The table lists 8 crystals that contain sulfur together with their minimum direct gaps, calculated with rSCAN in GPAW. The geometries on which these values rest were obtained by relaxation with r2SCAN. No calculation enters the mean atomic mass, which is given by the formula of each crystal.

```
crystal,structure,mean atomic mass (u),minimum direct gap (eV)
Zn3CdTe2S2,Cmm2,78.48,1.1
CdSnSeS,R3m,85.54,0.8
Zn6TeSe3S2,Pm,68.41,1.4
NbCu3Se2S2,Cmm2,63.20,2.1
K2SnBiAsS6,P3,61.20,1.8
ZnCuAgSiS4,I-4,49.14,1.5
Cd2SeS,P-6m2,83.96,0.7
Cd6TeSe3S2,Pm,91.92,0.8
```

The largest minimum direct gap in the table belongs to NbCu3Se2S2, with 2.1 eV, and the smallest to Cd2SeS, with 0.7 eV. The minimum direct gap and the mean atomic mass tend to move in opposite directions across the table. The tendency does not hold for NbCu3Se2S2 and ZnCuAgSiS4. With a minimum direct gap of 2.1 eV, NbCu3Se2S2 exceeds ZnCuAgSiS4 (1.5 eV), but the mean atomic mass of NbCu3Se2S2, 63.20 u, is higher than that of ZnCuAgSiS4, 49.14 u.